## Table of Fermi velocity, formation energy and density of states near the Fermi level for crystals that contain copper

Below, the Fermi velocity, formation energy and density of states near the Fermi level are listed for 8 crystals that contain copper. These values were obtained from calculations with PBE in SIESTA 5.4.2. Unlike the other columns, the mean atomic mass follows from the formula and not from the calculations.

| crystal | structure | mean Fermi velocity (×10⁵ m/s) | formation energy (eV/atom) | mean atomic mass (u) | DOS within 0.2 eV of the Fermi level (states/eV per atom) |
|---|---|---|---|---|---|
| Al2CuRh | Heusler | 8.484 | -0.632 | 55.10 | 0.36 |
| LuInCu2 | Heusler | 7.184 | -0.289 | 104.22 | 0.35 |
| AlCoCu2 | P4/mmm | 2.578 | -0.012 | 53.25 | 0.91 |
| LiAl2Cu | P-3m1 | 9.372 | 0.058 | 31.11 | 0.28 |
| Co3Cu | R-3m | 3.024 | 0.071 | 60.09 | 1.00 |
| CuIr | Cmmm | 3.945 | 0.174 | 127.88 | 1.03 |
| CuAgIrRu | P3m1 | 4.505 | 0.189 | 116.18 | 0.81 |
| Cu2AgBi | F-43m | 7.451 | 0.356 | 110.99 | 0.35 |

Of all crystals listed, CuIr has the highest density of states near the Fermi level, at 1.03 states/eV per atom, and LiAl2Cu the lowest, at 0.28 states/eV per atom. Where the Fermi velocity is higher, the density of states near the Fermi level is mostly lower. An exception is seen with CuIr and AlCoCu2: CuIr has the higher Fermi velocity (3.945 ×10⁵ m/s against 2.578 ×10⁵ m/s), yet its density of states near the Fermi level (1.03 states/eV per atom) is higher than that of AlCoCu2 (0.91 states/eV per atom).